The values in this table are calculated densities for 16 crystals that contain selenium, obtained with LDA as implemented in VASP 6.6.1. The mean atomic mass is not a calculated result but follows from the formula.

| crystal | density (g/cm³) | mean atomic mass (u) |
|---|---|---|
| CsAg4Se3 (P4/mmm) | 7.1 | 100.16 |
| NaBiSeS (I4_1md) | 6.0 | 85.75 |
| HfSnSe2S2 (P3m1) | 6.3 | 86.54 |
| SnTeSe (P6_3mc) | 6.8 | 108.43 |
| In2Pd8Se (P4/mmm) | 11.3 | 105.45 |
| Pb2TeSe (P4/mmm) | 8.5 | 155.24 |
| NaYSe2 (R-3m) | 4.7 | 67.46 |
| NaBSe2 (P3m1) | 4.0 | 47.94 |
| WSeO6 (P6/mmm) | 5.5 | 44.85 |
| HgCdSe2 (P3m1) | 7.0 | 117.74 |
| YHSe (P-6m2) | 6.0 | 56.30 |
| SnPb4Se5 (I4/mmm) | 8.2 | 134.24 |
| GaAgSeS (I2_12_12_1) | 5.5 | 72.16 |
| PtMoTe2Se2 (P3m1) | 8.8 | 117.36 |
| InCuSeS (I2_12_12_1) | 5.5 | 72.35 |
| PdTeSe (P-3m1) | 8.2 | 104.33 |

Crystals with a higher density mostly have a higher mean atomic mass as well. Compare In2Pd8Se and SnPb4Se5: the density is 11.3 g/cm³ for In2Pd8Se and 8.2 g/cm³ for SnPb4Se5, while the mean atomic mass is 105.45 u and 134.24 u. So the crystal with the higher density here has the lower mean atomic mass.

The volume per atom of SnPb4Se5 is 27.24 Å³, against 15.53 Å³ for In2Pd8Se. This explains why SnPb4Se5 is the less dense crystal despite its heavier atoms, since density is mean atomic mass over volume per atom. The 3 crystals that contain sodium have a mean density of 4.9 g/cm³, the others one of 7.3 g/cm³.